# Calculated distance to the site's neighbours and gap between filled and empty levels for rhodium-doped crystals

Here you will find 6 rhodium-doped crystals together with their distance to the site's neighbours and gap between filled and empty levels. Every value comes from an r2SCAN+D3(BJ)-ATM calculation run in the unnamed plane-wave code.

| crystal | crystal structure | defect | mean distance to neighbours (Å) | gap between filled and empty levels (eV) |
|---|---|---|---|---|
| SrTiO3 | I4/mcm | Rh-doped, cell of 40 atoms | 2.7376 | 1.18 |
| ZnS | wurtzite | Rh-doped, cell of 36 atoms | 2.3737 | 1.08 |
| MgO | rock salt | Rh-doped, cell of 54 atoms | 2.1800 | 1.05 |
| CuInS2 | I-42d | Rh-doped, cell of 32 atoms | 2.3064 | 0.00 |
| InCuSe2 | I-42d | Rh-doped, cell of 32 atoms | 2.4633 | 0.00 |
| HfS2 | CdI2 type | Rh-doped, cell of 27 atoms | 2.4404 | 0.00 |

The gap between filled and empty levels does not follow the distance to the site's neighbours in any obvious pattern within this set. Of all entries, Rh-doped MgO has the smallest distance to the site's neighbours and Rh-doped SrTiO3 the largest, at 2.1800 Å and 2.7376 Å respectively.